We report the volume per atom and density of 18 crystals of two elements, calculated at the TPSS level with VASP 6.6.1. The mean atomic mass is set by the formula, not by the calculations.

```
crystal    structure  volume per atom (Å³)  density (g/cm³)  mean atomic mass (u)
NdTe       rock salt                  33.0              6.8                 135.9
CoIr         WC type                  12.8             16.3                 125.6
InSe       CsCl type                  23.3              6.9                  96.9
SnTe       CsCl type                  28.1              7.3                 123.2
BaHg       CsCl type                  36.5              7.7                 169.0
PtTe     zinc blende                  27.1              9.9                 161.3
PbSe       rock salt                  29.7              8.0                 143.1
ZnS         wurtzite                  20.1              4.0                  48.7
PbTe       rock salt                  35.1              7.9                 167.4
PbS             Cmcm                  26.2              7.6                 119.6
MnPt          P4/mmm                  14.8             14.1                 125.0
GaAs        wurtzite                  23.2              5.2                  72.3
FeO        rock salt                   9.8              6.1                  35.9
BAs      zinc blende                  13.9              5.1                  42.9
CdSe     zinc blende                  29.8              5.3                  95.7
NiO      zinc blende                  11.2              5.5                  37.3
YSb        rock salt                  29.6              5.9                 105.3
AuSb2       fluorite                  26.6              9.2                 146.8
```

As a general tendency, the density is higher in crystals whose mean atomic mass is higher. For BaHg and CoIr the pattern is reversed: BaHg leads in mean atomic mass (169.0 u against 125.6 u), yet its density is lower (7.7 g/cm³ against 16.3 g/cm³). What makes BaHg less dense than CoIr, even with heavier atoms, is the volume per atom, 36.5 Å³ compared with 12.8 Å³. Likewise, PbTe combines a higher mean atomic mass than MnPt (167.4 u compared with 125.0 u) with a density that is lower (7.9 g/cm³ compared with 14.1 g/cm³). The lower density of PbTe compared with MnPt follows from its volume per atom of 35.1 Å³ against 14.8 Å³, which outweighs its heavier atoms. CoIr and SnTe are close in mean atomic mass (125.6 u, 123.2 u) yet far apart in density (16.3 g/cm³, 7.3 g/cm³).